This table holds the calculated band gaps of 11 crystals of space group R3m that contain oxygen. The calculations were done in GPAW at the LDA level. The crystal structures had been relaxed with PBEsol before these calculations. The mean atomic mass in the table is not a calculated result. It follows directly from the formula.

```
crystal   band gap (eV)  mean atomic mass (u)
ScZnInO4          1.822                 41.31
KCNO              4.154                 20.28
LiCNO             4.528                 12.24
GaInO2            0.000                 54.14
GaAgSO            0.000                 56.41
NaCNO             4.179                 16.25
AlInO3            2.156                 37.96
CeH3C3O6          0.000                 21.17
KClO3             5.024                 24.51
GaInO3            1.327                 46.51
RbIO3             2.359                 52.07
```

Each step down the group in LiCNO 4.528 eV, NaCNO 4.179 eV, KCNO 4.154 eV gives a smaller value of the band gap. Crystals with a higher mean atomic mass mostly have a smaller band gap.

RbIO3 and CeH3C3O6 go against this tendency. With a mean atomic mass of 52.07 u, RbIO3 is above CeH3C3O6 (21.17 u), while the band gap of RbIO3, 2.359 eV, is larger than that of CeH3C3O6, 0.000 eV. If you take only the 3 crystals that contain nitrogen, the mean band gap is 4.287 eV, compared with 1.586 eV for the rest.